The formation energy, volume per atom and maximum atomic spin moment of 11 crystals that contain iron follow. They were calculated with VASP 6.6.1, using PBE. Mean atomic mass comes from the chemical formula alone, not from the calculations.

| crystal | formation energy (eV/atom) | volume per atom (Å³) | max. spin moment of an atom (μB) | mean atomic mass (u) |
|---|---|---|---|---|
| Fe9Ir3B4 (Pm) | -0.211 | 10.51 | 2.5 | 70.16 |
| FeNiSi2O6 (R-3) | -1.644 | 10.87 | 3.7 | 26.67 |
| Fe3Co4Ni2Si3 (P-3m1) | -0.331 | 11.13 | 2.8 | 50.41 |
| Mn2FeNiP2 (Pmc2_1) | -0.586 | 11.41 | 2.8 | 47.73 |
| Sr2MnFeO6 (Fm-3m) | -2.112 | 11.50 | 3.0 | 38.20 |
| MnFe2Ni (Pmmm) | 0.056 | 11.80 | 3.0 | 56.33 |
| Hf3Fe5B2 (P4/mbm) | -0.461 | 12.18 | 0.4 | 83.63 |
| MnFeS2O8 (C2/m) | -1.341 | 12.21 | 4.5 | 25.24 |
| MnFePd (Cm) | 0.076 | 13.16 | 2.8 | 72.40 |
| HfNb2Al6Fe2 (Pmmn) | -0.327 | 15.62 | 1.7 | 57.99 |
| Hf5FeBi3 (P6_3/mcm) | -0.127 | 22.00 | 0.0 | 175.03 |

- The maximum atomic spin moment is largest for MnFeS2O8, 4.5 μB, and smallest for Hf5FeBi3, 0.0 μB.
- The maximum atomic spin moment and the mean atomic mass tend to move in opposite directions. A larger maximum atomic spin moment usually comes with a lower mean atomic mass.
- Not every pair fits. For MnFe2Ni the maximum atomic spin moment is 3.0 μB and the mean atomic mass is 56.33 u. For Mn2FeNiP2 they are 2.8 μB and 47.73 u. The mean atomic mass of MnFe2Ni is higher, although its maximum atomic spin moment is larger.
- For the 3 crystals that contain hafnium, the maximum atomic spin moment averages 0.7 μB. The remaining crystals average 3.1 μB.